## Computed values of transverse speed of sound, shear modulus and band gap for crystals that contain arsenic

The following table gives the calculated transverse speed of sound, shear modulus and band gap of 12 crystals that contain arsenic. The calculations were carried out with PBEsol in Quantum ESPRESSO 7.5.

| crystal | structure | transverse speed of sound (km/s) | shear modulus (GPa) | band gap (eV) |
|---|---|---|---|---|
| Sc4AsP3 | Pm-3m | 4.056 | 64.2 | 0.000 |
| FeAs2 | Pnnm | 3.989 | 122.7 | 0.261 |
| Sc2AsP | P4/mmm | 3.791 | 61.7 | 0.000 |
| NbAs2 | C2/m | 3.571 | 96.5 | 0.000 |
| Al2GaAs2P | I-4m2 | 3.344 | 42.9 | 1.286 |
| AlGa2SbAs2 | I-4m2 | 2.740 | 37.0 | 0.274 |
| Mg3As2 | C2/m | 2.707 | 25.8 | 0.825 |
| Ga3AsP2O12 | C2 | 2.546 | 24.4 | 3.716 |
| InAs | wurtzite | 2.145 | 25.7 | 0.000 |
| AlGaBiAs | P3m1 | 2.082 | 25.3 | 0.000 |
| BaAsH | R3m | 1.940 | 17.7 | 0.466 |
| NaAsF6 | R-3 | 1.594 | 7.5 | 5.099 |

As a rule, though not without exceptions, the crystals with the higher shear moduli are also those with the higher transverse speeds of sound. An exception is provided by FeAs2 and Sc4AsP3. The shear modulus is higher for FeAs2, at 122.7 GPa compared with 64.2 GPa, yet the transverse speed of sound of FeAs2 is lower, at 3.989 km/s compared with 4.056 km/s. The 4 crystals that contain phosphorus have a mean transverse speed of sound of 3.434 km/s, while the mean for the remaining crystals is 2.596 km/s.